Crystals of space group P-62m that contain arsenic and their degree of spin polarisation near the Fermi level, lattice parameter a and net spin moment per atom

Below you'll find the degree of spin polarisation near the Fermi level, lattice parameter a and net spin moment per atom of 6 crystals of space group P-62m that contain arsenic. Everything was calculated in VASP 6.6.1 at the PBEsol level. The mean atomic mass follows directly from the chemical formula, so no calculation was needed for it.

| crystal | mean atomic mass (u) | degree of spin polarisation (%) | a (Å) | net moment per atom (μB) |
|---|---|---|---|---|
| FeNiAs | 63.15 | 60.9 | 5.9551 | 0.5 |
| Li6CoAs2 | 27.82 | 43.7 | 7.4326 | 0.1 |
| CoRhAs | 78.92 | 87.2 | 6.2864 | 0.4 |
| CoAuAs | 110.27 | 56.2 | 7.2244 | 0.3 |
| CrNiAs | 61.87 | 49.1 | 6.0919 | 0.9 |
| MnFeAs | 61.90 | 64.7 | 6.2083 | 1.4 |

The range of lattice parameter a runs from 5.9551 Å for FeNiAs up to 7.4326 Å for Li6CoAs2. Crystals with a larger lattice parameter a mostly have a smaller net spin moment per atom. One exception is MnFeAs against FeNiAs: MnFeAs has the larger lattice parameter a (6.2083 Å versus 5.9551 Å), but its net spin moment per atom is larger, 1.4 μB versus 0.5 μB. Averaged over the 3 crystals that contain cobalt, lattice parameter a comes to 6.9811 Å. For all the others it's 6.0851 Å.